The table lists the density of states near the Fermi level and volume per atom of 10 crystals of space group P4/mmm, calculated with optB86b-vdW in VASP.

```
crystal  DOS within 0.2 eV of the Fermi level (states/eV per atom)  volume per atom (Å³)
TiCrN2                                                       0.365                   9.1
TiMoN2                                                       0.590                   9.8
TiWN2                                                        0.529                   9.8
HfNbC2                                                       0.307                  11.8
CuIr                                                         1.568                  13.2
RbWN2F                                                       0.331                  13.8
TiCdSO2                                                      0.140                  14.7
Al7Cd                                                        0.428                  17.3
HfNbGe2                                                      0.630                  19.0
RbWP2F                                                       0.561                  20.0
```

The largest volume per atom belongs to RbWP2F, the smallest to TiCrN2. There is no evident relation between density of states near the Fermi level and volume per atom in these data.